**Table of mean nearest-neighbour distance and surface energy for films that contain nickel**

This table holds calculated mean nearest-neighbour distance and surface energy for 11 films that contain nickel. I ran the calculations in UPET at the PET-OMat-S level.

```json
[
  {"crystal": "NiCuSe2S2(110)", "crystal structure": "P2/m", "film": "8.7 Å", "mean nearest-neighbour distance (Å)": 2.28, "surface energy (J/m²)": 0.2},
  {"crystal": "CoNiSe4(110)", "crystal structure": "P2/m", "film": "5.8 Å", "mean nearest-neighbour distance (Å)": 2.35, "surface energy (J/m²)": 0.3},
  {"crystal": "Fe2NiCu(110)", "crystal structure": "P4/mmm", "film": "3.6 Å", "mean nearest-neighbour distance (Å)": 2.42, "surface energy (J/m²)": 2.2},
  {"crystal": "Ni3Pt2(001)", "crystal structure": "C2/m", "film": "4.1 Å", "mean nearest-neighbour distance (Å)": 2.50, "surface energy (J/m²)": 2.1},
  {"crystal": "NiRuSiGe(001)", "crystal structure": "P2_1", "film": "14.1 Å", "mean nearest-neighbour distance (Å)": 2.38, "surface energy (J/m²)": 1.5},
  {"crystal": "Al2CoNi(110)", "crystal structure": "Pmm2", "film": "6.5 Å", "mean nearest-neighbour distance (Å)": 2.43, "surface energy (J/m²)": 1.3},
  {"crystal": "NiPdGe(11-20)", "crystal structure": "P3m1", "film": "8.1 Å", "mean nearest-neighbour distance (Å)": 2.42, "surface energy (J/m²)": 1.0},
  {"crystal": "Li4NiPdAs4(100)", "crystal structure": "C2/m", "film": "12.6 Å", "mean nearest-neighbour distance (Å)": 2.55, "surface energy (J/m²)": 0.2},
  {"crystal": "NiCu2(010)", "crystal structure": "Immm", "film": "5.4 Å", "mean nearest-neighbour distance (Å)": 2.50, "surface energy (J/m²)": 1.9},
  {"crystal": "CoNiB2(001)", "crystal structure": "P2_1/m", "film": "5.3 Å", "mean nearest-neighbour distance (Å)": 1.90, "surface energy (J/m²)": 2.1},
  {"crystal": "NiPdSiGe(010)", "crystal structure": "Pmn2_1", "film": "17.1 Å", "mean nearest-neighbour distance (Å)": 2.39, "surface energy (J/m²)": 1.2}
]
```

Knowing the surface energy of a crystal in this table tells little about its mean nearest-neighbour distance.